## Log entry: elastic constant C13, minimum optical phonon frequency, elastic constant C12 and mean nearest-neighbour distance of crystals of space group R3m

The table below lists elastic constant C13, minimum optical phonon frequency, elastic constant C12 and mean nearest-neighbour distance for 15 crystals of space group R3m, all calculated with SevenNet-l3i5 in SevenNet.

| crystal | C13 (GPa) | min. optical phonon at Γ (cm⁻¹) | C12 (GPa) | mean nearest-neighbour distance (Å) |
|---|---|---|---|---|
| CdPbTe2 | 21.1 | 12.88 | 22 | 2.9444 |
| MgSnBi2 | 21.6 | 21.81 | 22 | 2.9325 |
| AgPd2Sn | 93.3 | 38.67 | 128 | 2.7617 |
| GaPd5Pb | 97.9 | 46.85 | 145 | 2.6337 |
| Zr4SeS7 | 22.0 | 50.98 | 23 | 2.5925 |
| Ga3In4As7 | 32.3 | 25.76 | 34 | 2.5670 |
| Zr2GaNi8Ag | 147.5 | 47.15 | 161 | 2.5320 |
| AlGaSbAs | 31.6 | 59.71 | 37 | 2.5291 |
| AlGaSbP | 37.4 | 71.80 | 31 | 2.4655 |
| CdCoSi2As2 | 58.4 | 24.73 | 103 | 2.4452 |
| ZrNbC | 94.3 | 151.52 | 115 | 2.2347 |
| TiZnCS | 33.9 | 88.37 | 58 | 2.0839 |
| Sc2ZnO4 | 88.0 | 91.08 | 145 | 2.0332 |
| Zn3Ga2O6 | 101.8 | 54.34 | 147 | 1.9799 |
| Ga2CO | 62.8 | 109.16 | 139 | 1.9766 |

There is a general tendency for a larger mean nearest-neighbour distance to come with a lower minimum optical phonon frequency. Compare Zr4SeS7 with CdCoSi2As2: mean nearest-neighbour distance is 2.5925 Å and 2.4452 Å, minimum optical phonon frequency is 50.98 cm⁻¹ and 24.73 cm⁻¹. So Zr4SeS7 has the larger mean nearest-neighbour distance but the higher minimum optical phonon frequency.